**Crystals of space group P-3m1: electronic permittivity, elastic constant C12 and shear modulus**

We look at 9 crystals of space group P-3m1. The table gives their electronic permittivity, elastic constant C12 and shear modulus. The values were calculated in Quantum ESPRESSO 7.5 with PBE.

| crystal | electronic relative permittivity | C12 (GPa) | shear modulus (GPa) |
|---|---|---|---|
| KTlCl2 | 3.05 | 13.55 | 7.58 |
| KTlBr2 | 3.35 | 10.88 | 6.50 |
| Lu2O3 | 4.25 | 148.84 | 43.84 |
| Y2O3 | 4.41 | 137.10 | 42.70 |
| La2O3 | 4.74 | 118.58 | 37.17 |
| Li2HfN2 | 6.94 | 64.18 | 118.56 |
| Li2ZrN2 | 7.61 | 65.36 | 113.60 |
| Sc2InN3 | 9.52 | 103.87 | 114.41 |
| Sc2GaN3 | 9.66 | 124.81 | 104.10 |

Of all the crystals, Sc2GaN3 has the highest electronic permittivity. It is 9.66. At the other end stands KTlCl2, with 3.05. The electronic permittivity and the shear modulus mostly rise together. A crystal with a higher electronic permittivity usually has a higher shear modulus.

Not every pair follows the trend. Take Sc2GaN3 and Li2HfN2, with an electronic permittivity of 9.66 and 6.94. The shear modulus values are 104.10 GPa and 118.56 GPa. So the shear modulus of Sc2GaN3 is lower, against the trend. Split the table in two. The 4 crystals that contain nitrogen have a mean electronic permittivity of 8.43. The rest have 3.96.